# Computed distance to the site's neighbours and change in volume per atom of selected point defects in crystals that contain iron

Listed here are 18 point defects in crystals that contain iron together with their distance to the site's neighbours and change in volume per atom. The values come from PET-OMat-S calculations run in UPET 0.3.1.

| crystal | crystal structure | defect | mean distance to neighbours (Å) | change in volume (%) |
|---|---|---|---|---|
| Zr2Fe | I4/mcm | 12.5% Mn | 2.747 | 0.1 |
| FeNiPt2 | P4/mmm | 12.5% Cu | 2.698 | −0.3 |
| NbFeCo3Cu3 | P-4m2 | 16.7% Zn | 2.654 | 2.5 |
| Fe4Ni7Pt5 | Cmm2 | 10% Ir | 2.603 | −0.3 |
| Fe6Co2Ni3Pt | Amm2 | 8.33% Ru | 2.581 | 0.8 |
| Al2Fe3Si3 | P-1 | As-doped, cell of 32 atoms | 2.572 | 0.9 |
| FeCo | CsCl type | 6.25% Pd | 2.550 | 1.6 |
| Fe3Ge | Cu3Au type | 25% Si | 2.539 | −1.2 |
| Fe5Ni4Pt | P4/mmm | 10% Mn | 2.538 | 0.7 |
| FeCo6Ni5 | P3m1 | 5% Pd | 2.531 | 1.0 |
| MnFeNi6 | P4/mmm | 16.7% Li, −2% biaxial strain in the (001) plane | 2.492 | −0.3 |
| Fe3Co | Pmma | 25% Ni | 2.471 | 0.1 |
| AlFeCo2 | Heusler | Cr-doped, cell of 32 atoms | 2.465 | 0.1 |
| Fe4Co | R-3m | 14.3% Mn | 2.454 | −0.3 |
| LaFeNi4 | P-6m2 | 12.5% Co | 2.453 | 0.1 |
| FeNiP | P-62m | 16.7% As | 2.365 | 2.5 |
| MgFe2SnO6 | R3 | Au-doped, cell of 40 atoms | 2.259 | 2.0 |
| LaFeBi2O6 | R3 | Mg-doped, cell of 40 atoms | 2.222 | −2.6 |

In this table, the distance to the site's neighbours and the change in volume per atom show no clear relation to each other. Among these crystals, Zr2Fe with 12.5% Mn has the largest distance to the site's neighbours (2.747 Å) and Mg-doped LaFeBi2O6 the smallest (2.222 Å).